### Band gap and ionisation energy of films that contain oxygen

This table holds calculated band gap and ionisation energy for 6 films that contain oxygen. The method was PBEsol, and the program was Quantum ESPRESSO. All calculations use structures relaxed with LDA.

```
crystal        crystal structure    film  band gap (eV)  ionisation energy (eV)
CaZrO3(11-20)               P3m1   7.1 Å          3.428                     4.5
Ta2O5(010)                  Cmmm   6.4 Å          1.958                     5.6
TiO2(110)               I4_1/amd   6.6 Å          2.242                     6.5
SiO2(110)                 C222_1  12.9 Å          2.383                     6.8
HfSnO4(100)                 Cmmm  13.4 Å          1.574                     7.5
GeO2(101)                 rutile   4.8 Å          3.474                     8.2
```

Band gap and ionisation energy show no clear relation in this table. With band gap 3.428 eV for CaZrO3(11-20) and 3.474 eV for GeO2(101), the two are close, yet their ionisation energies differ clearly: 4.5 eV against 8.2 eV. GeO2(101) has the largest band gap in the table, 3.474 eV. The smallest belongs to HfSnO4(100), with 1.574 eV.